**Comparing minimum optical phonon frequency, maximum zone-centre phonon frequency without LO shift and band gap across crystals of space group C2/m**

In this section we compare 8 crystals of space group C2/m. With r2SCAN in the unnamed code, we calculate their minimum optical phonon frequency, maximum zone-centre phonon frequency without LO shift and band gap, which the table lists. Unlike the other columns, the mean atomic mass is not a calculated result but follows from the formula.

| crystal | min. optical phonon at Γ (cm⁻¹) | max. phonon at Γ, no LO shift (cm⁻¹) | mean atomic mass (u) | band gap (eV) |
|---|---|---|---|---|
| Zn3SnO4 | -136.88 | 496.88 | 47.36 | 0.9 |
| YAlN2 | -71.63 | 733.67 | 35.98 | 0.9 |
| MoPb2O5 | 35.05 | 912.23 | 73.79 | 3.1 |
| CrPb2O5 | 39.98 | 906.71 | 68.30 | 1.9 |
| AlIn2Cu3O6 | 59.11 | 707.07 | 45.27 | 1.1 |
| GaIn2Cu3O6 | 61.02 | 690.13 | 48.83 | 0.8 |
| YScN2 | 115.01 | 622.60 | 40.47 | 0.5 |
| YSc2In2N5 | 116.78 | 593.00 | 47.85 | 1.8 |

The largest band gap we find is that of MoPb2O5, 3.1 eV, and the smallest band gap is that of YScN2, 0.5 eV. Crystals with a higher mean atomic mass tend to have a larger band gap as well. The trend breaks for GaIn2Cu3O6 and AlIn2Cu3O6. Although the mean atomic mass of GaIn2Cu3O6 is higher (48.83 u, compared with 45.27 u for AlIn2Cu3O6), the band gap of GaIn2Cu3O6 is smaller (0.8 eV, compared with 1.1 eV). In this table, a negative frequency stands for an imaginary one. An imaginary frequency shows that the structure is not stable in this form.